This table holds calculated volume per atom and formation energy for 7 crystals that contain zirconium. The method was r2SCAN+D3(BJ), run in the unnamed plane-wave code. Mean atomic mass depends only on the formula. It is not a result of the calculations.

| crystal | volume per atom (Å³) | formation energy (eV/atom) | mean atomic mass (u) |
|---|---|---|---|
| ZrSnTe4 (P2/m) | 32.3 | -0.563 | 120.1 |
| ZrSi3S8 (P-3m1) | 19.4 | -0.900 | 36.0 |
| ZrSn3Se8 (P2/m) | 26.3 | -0.695 | 89.9 |
| Zr3SiS8 (P-3m1) | 21.7 | -1.499 | 46.5 |
| Zr2Sn2SeS7 (P3m1) | 23.3 | -1.216 | 60.3 |
| Zr4Te5S3 (Cm) | 28.4 | -1.348 | 91.6 |
| ZrSnO4 (I4_1/a) | 11.4 | -2.776 | 45.7 |

The volume per atom tends to follow the mean atomic mass. It is mostly larger where the mean atomic mass is higher. Check ZrSnO4 and ZrSi3S8 for yourself. ZrSnO4 has the higher mean atomic mass (45.7 u, against 36.0 u for ZrSi3S8), yet its volume per atom (11.4 Å³) is smaller than that of ZrSi3S8 (19.4 Å³).